# The elastic constant C44, Debye temperature, minimum direct gap and elastic constant C11 of crystals of four elements, as calculated

The following table holds calculated values of the elastic constant C44, Debye temperature, minimum direct gap and elastic constant C11 for 19 crystals of four elements. The calculations were done with PBEsol in the unnamed plane-wave code.

```
crystal             C44 (GPa)  elastic Debye temperature (K)  minimum direct gap (eV)  C11 (GPa)
ZnCd5Te4Se2 (P3m1)         13                         172.30                    0.261       65.7
Al2Ga2Sb3As (R3m)          28                         284.00                    0.279      104.9
Al2GaInSb4 (P-4m2)         34                         247.89                    0.465       92.0
AlCd2AgSe4 (I-42m)         23                         200.04                    0.713       71.3
Zn5HgSe2S4 (P3m1)          24                         277.03                    0.841      106.6
AlGaIn2S6 (R3)             26                         334.24                    1.141      144.4
AlGaAg2S4 (I-4)            26                         269.72                    1.372       94.7
Zn2SiSnP4 (I-4)            61                         408.34                    1.397      124.2
B5SbAs3P (R3m)            109                         658.05                    1.521      305.4
BaYSe2F (P4/mmm)           19                         283.42                    1.701      128.5
ScZnInO4 (R3m)             52                         450.95                    1.826      249.2
Ba2SrTi3O9 (P-3m1)        112                         636.64                    1.971      341.2
AlGaCu2O4 (R-3m)           35                         539.78                    2.120      268.7
Mg2ZnCdO4 (P4/mmm)         87                         564.55                    2.272      248.4
Li2TaNbO6 (P4/m)           69                         627.56                    2.366      248.1
Ba3Ti2SnO9 (P-3m1)        105                         568.58                    2.651      316.9
La2SnPbO6 (R-3)            34                         313.80                    2.858      199.2
Ba3HfSn2O9 (P-3m1)        101                         490.21                    2.904      287.2
LaYAl2O6 (P-3m1)          116                         512.11                    3.691      209.1
```

The minimum direct gap is largest for LaYAl2O6 (3.691 eV) and smallest for ZnCd5Te4Se2 (0.261 eV). Where the elastic constant C11 is higher, the minimum direct gap is mostly larger too.

Against this tendency, B5SbAs3P has a higher elastic constant C11 than La2SnPbO6 (305.4 GPa against 199.2 GPa) and still a smaller minimum direct gap (1.521 eV against 2.858 eV). The mean minimum direct gap is 2.518 eV among the 9 crystals that contain oxygen and 0.969 eV among the others.